We tabulate the gap between filled and empty levels and maximum atomic spin moment for 19 point defects in crystals that contain oxygen. Every entry was calculated. The method is PBE, and the program is CP2K.

| crystal | crystal structure | defect | gap between filled and empty levels (eV) | max. spin moment of an atom (μB) |
|---|---|---|---|---|
| AlGaIn2O6 | P-6m2 | Cd-doped, cell of 30 atoms | 0.000 | 0.13 |
| KSbO3 | R-3 | Sn-doped, cell of 40 atoms | 0.000 | 0.14 |
| Al2O3 | R3m | 16.7% N, −2% biaxial strain in the (0001) plane | 0.000 | 0.98 |
| NaNbO3 | R3c | 16.7% N | 0.000 | 0.85 |
| YTaO4 | P2/c | Hf-doped, cell of 24 atoms | 0.000 | 0.25 |
| MnPbO4 | Cmmm | Cr-doped, −1.2% biaxial strain in the (001) plane, cell of 24 atoms | 0.000 | 3.11 |
| TiMn2SnO6 | R3 | Bi-doped, cell of 40 atoms | 0.024 | 4.76 |
| ZrHf3O8 | P-4m2 | Zr vacancy, cell of 47 atoms | 0.354 | 0.75 |
| Si2N2O | Cmc2_1 | 8.33% Bi | 0.427 | 0.27 |
| TiSnPb2O6 | I4mm | 16.7% F | 0.462 | 0.75 |
| PbSbClO2 | Cmcm | In-doped, cell of 30 atoms | 0.463 | 0.70 |
| HgSO4 | – | Au-doped, sheet, cell of 24 atoms | 0.547 | 0.51 |
| K2O | P-3 | N-doped, cell of 27 atoms | 0.595 | 0.95 |
| AlGaO3 | P2_1 | 16.7% N | 1.006 | 0.95 |
| Si3SnO8 | C2/m | 12.5% N | 1.071 | 0.96 |
| Mg2B2O5 | P-1 | 10% N | 1.095 | 0.95 |
| ZnWO4 | P2/c | Cu-doped, cell of 24 atoms | 1.412 | 0.75 |
| TiSiO4 | C2 | P-doped, cell of 36 atoms | 1.478 | 0.95 |
| SiO2 | P4_12_12 | H interstitial, cell of 25 atoms | 4.375 | 0.83 |

The maximum atomic spin moment does not follow the gap between filled and empty levels in any clear way here. Of all crystals here, Bi-doped TiMn2SnO6 has the largest maximum atomic spin moment. Its value is 4.76 μB. The smallest maximum atomic spin moment is that of Cd-doped AlGaIn2O6, at 0.13 μB.